This table gathers 17 films that contain oxygen and gives the mean nearest-neighbour distance, surface energy and work function of each, as PBEsol predicts them in Quantum ESPRESSO 7.5.

| crystal | crystal structure | film | mean nearest-neighbour distance (Å) | surface energy (J/m²) | work function (eV) |
|---|---|---|---|---|---|
| NbO(110) | Pm-3m | 9.9 Å | 2.012 | 2.7 | 3.193 |
| NbVCO(11-20) | R3m | 6.1 Å | 1.982 | 2.6 | 3.714 |
| TiO(11-20) | WC type | 7.0 Å | 2.057 | 2.4 | 3.794 |
| GeO2(001) | I4_1/amd | 4.6 Å | 1.908 | 1.9 | 6.638 |
| GaAgO2(10-10) | R-3m | 3.5 Å | 1.955 | 1.7 | 5.864 |
| RuO2(100) | rutile | 4.5 Å | 1.887 | 1.7 | 5.411 |
| VO2(001) | rutile | 4.2 Å | 1.800 | 1.7 | 4.782 |
| Zr2CO(110) | P4/mmm | 4.6 Å | 2.238 | 1.6 | 2.602 |
| Mn2CoO3(001) | Immm | 4.5 Å | 2.084 | 1.5 | 3.909 |
| RuWO4(100) | Cmmm | 13.5 Å | 1.915 | 1.4 | 5.676 |
| LaTiO3(001) | Pnma | 5.5 Å | 2.006 | 1.2 | 2.627 |
| NbRuO4(100) | Cmmm | 9.7 Å | 1.944 | 1.2 | 4.774 |
| NbO2(001) | C2/m | 18.9 Å | 1.924 | 1.0 | 2.689 |
| NaNiO2(100) | C2/m | 10.0 Å | 1.966 | 1.0 | 5.171 |
| HfWO4(010) | Cmmm | 13.9 Å | 1.996 | 0.9 | 3.600 |
| SrFe2O3(100) | Cmmm | 5.8 Å | 1.997 | 0.9 | 3.164 |
| Ba2CuO3(001) | Immm | 12.9 Å | 2.181 | 0.4 | 1.551 |

Sort the crystals by mean nearest-neighbour distance, and their work functions mostly run the other way. Compare Mn2CoO3(001) with NbO2(001). The mean nearest-neighbour distance is larger for Mn2CoO3(001), 2.084 Å against 1.924 Å, and still the work function of Mn2CoO3(001) is larger: 3.909 eV against 2.689 eV. A further counterexample comes from GaAgO2(10-10) and VO2(001). GaAgO2(10-10) carries the larger mean nearest-neighbour distance (1.955 Å against 1.800 Å), and still its work function comes out larger, at 5.864 eV compared with 4.782 eV for VO2(001). The mean work function reaches 5.287 eV in the 3 crystals that contain ruthenium and 3.807 eV in the remaining crystals. With a mean nearest-neighbour distance of 1.908 Å against 1.924 Å, GeO2(001) and NbO2(001) look alike, yet their work functions differ clearly: 6.638 eV for GeO2(001), 2.689 eV for NbO2(001).